Density of states near the Fermi level and mean nearest-neighbour distance of films with (0001) faces

The following table gathers the density of states near the Fermi level and mean nearest-neighbour distance of 11 films with (0001) faces. All values come from calculations with PBEsol, carried out in VASP 6.6.1.

| crystal | crystal structure | film | DOS within 0.2 eV of the Fermi level (states/eV per atom) | mean nearest-neighbour distance (Å) |
|---|---|---|---|---|
| Ag(0001) | R-3m | 21.3 Å | 0.29 | 2.85 |
| Al3Ni2(0001) | P-3m1 | 4.9 Å | 0.34 | 2.42 |
| In3Ni2(0001) | P-3m1 | 15.9 Å | 0.36 | 2.62 |
| Al(0001) | – | 7 Å, Al at the surface | 0.38 | 2.82 |
| Li(0001) | – | 10 Å, Li at the surface | 0.52 | 2.98 |
| Al2Ni2Pt(0001) | – | 10 Å, Pt at the surface | 0.52 | 2.36 |
| CoCu(0001) | – | 8 Å, Cu at the surface | 0.54 | 2.41 |
| Co(0001) | hcp | 4.0 Å | 0.77 | 2.36 |
| Ti11Ta2(0001) | – | 12 Å, Ta at the surface | 1.09 | 2.62 |
| Rh(0001) | hcp | 17.5 Å | 1.72 | 2.64 |
| Sc(0001) | hcp | 15.3 Å | 2.40 | 3.13 |

For these crystals, knowing the mean nearest-neighbour distance tells us little about the density of states near the Fermi level, since the two are not clearly related here. The density of states near the Fermi level ranges from 0.29 states/eV per atom for Ag(0001) up to 2.40 states/eV per atom for Sc(0001). The crystals In3Ni2(0001) and Rh(0001) have nearly the same mean nearest-neighbour distance, 2.62 Å and 2.64 Å, yet their density of states near the Fermi level differs clearly, at 0.36 states/eV per atom for In3Ni2(0001) and 1.72 states/eV per atom for Rh(0001).